Calculations with PBE in VASP were carried out for 14 crystals that contain sodium. The resulting density and volume per atom are summarized in the table. It should be kept in mind that the mean atomic mass follows from the formula and is not a calculated result.

| crystal | structure | mean atomic mass (u) | density (g/cm³) | volume per atom (Å³) |
|---|---|---|---|---|
| NaS7 | Fm-3m | 30.93 | 3.1 | 16.54 |
| Na2N | CdI2 type | 20.00 | 1.6 | 20.44 |
| Na2BrF | P4/mmm | 36.22 | 2.8 | 21.54 |
| NaSnS3 | R-3c | 47.58 | 3.4 | 23.19 |
| NaTi2 | P4/nmm | 39.57 | 2.8 | 23.45 |
| Na3ZrB | Pm-3m | 34.20 | 2.3 | 24.88 |
| NaHf3NbBi3 | Pm-3m | 159.79 | 10.1 | 26.28 |
| Na2V2Te3 | P4/mmm | 75.81 | 4.4 | 28.54 |
| NaAl6 | Im-3m | 26.41 | 1.4 | 31.73 |
| NaI | CsCl type | 74.95 | 3.7 | 33.64 |
| Rb3NaO2 | P-3m1 | 51.90 | 2.5 | 34.48 |
| NaCdI3 | cubic perovskite | 103.22 | 4.0 | 42.39 |
| Na4I | Pm-3m | 43.77 | 1.6 | 44.67 |
| RbNa | CsCl type | 54.23 | 1.5 | 61.50 |

In most cases, the density is higher where the mean atomic mass is higher. An exception to this tendency is provided by RbNa and NaS7: RbNa has the higher mean atomic mass of the two (54.23 u against 30.93 u), yet its density (1.5 g/cm³) is lower than that of NaS7 (3.1 g/cm³).

The lower density of RbNa compared with NaS7 is due to its larger volume per atom, 61.50 Å³ against 16.54 Å³. This outweighs the heavier atoms of RbNa. Values of the density range from 1.4 g/cm³ for NaAl6 to 10.1 g/cm³ for NaHf3NbBi3.